For 15 point defects in crystals that contain niobium, the density of states near the Fermi level and maximum shift of a host atom were calculated with PBEsol, using Quantum ESPRESSO, and the results are collected in the following table.

| crystal | crystal structure | defect | DOS within 0.4 eV of the Fermi level (states/eV per atom) | max. shift of a host atom (Å) |
|---|---|---|---|---|
| Ti2NbMoN4 | P-3m1 | N vacancy (next to 3 Nb and 3 Ti), cell of 31 atoms | 0.58 | 0.09 |
| Ti4NbN5 | C2/m | Ti vacancy (site 1 of 2), cell of 29 atoms | 0.37 | 0.12 |
| NbPS | Immm | P vacancy, cell of 29 atoms | 0.51 | 0.22 |
| Nb5Te4 | I4/m | Te vacancy, cell of 26 atoms | 0.68 | 0.14 |
| TaNbC2 | P-6m2 | C vacancy (next to 3 Nb and 2 Ta), cell of 31 atoms | 0.40 | 0.12 |
| TiNbCo4 | F-43m | Nb-on-Ti antisite, cell of 24 atoms | 1.44 | 0.02 |
| Sr2TiNbO6 | P4/mmm | O vacancy (next to 1 Nb and 1 Ti), cell of 29 atoms | 0.31 | 0.17 |
| Nb3In | Pm-3n | B interstitial, cell of 33 atoms | 1.09 | 0.28 |
| Ti3NbO8 | Cmmm | Ti vacancy (site 1 of 2), cell of 23 atoms | 0.48 | 0.25 |
| NbMo2CN2 | P-6m2 | C interstitial, cell of 25 atoms | 0.29 | 0.72 |
| Nb2PtRu | P4/mmm | Nb-on-Pt antisite, cell of 32 atoms | 0.78 | 0.24 |
| ZrTaNb2N4 | P-6m2 | Zr vacancy, cell of 31 atoms | 0.27 | 0.05 |
| TiNbPb2O6 | P4/mmm | Ti-on-Pb antisite, cell of 30 atoms | 0.30 | 0.41 |
| NbAlCuRu | Pmmm | Cu-on-Nb antisite, cell of 32 atoms | 0.51 | 0.09 |
| Nb2CS | P6_3/mmc | C vacancy, cell of 31 atoms | 0.42 | 0.06 |

The maximum shift of a host atom is largest for the C interstitial in NbMo2CN2, at 0.72 Å, and smallest for the Nb-on-Ti antisite in TiNbCo4, at 0.02 Å. No clear relation between the density of states near the Fermi level and the maximum shift of a host atom is evident in this table.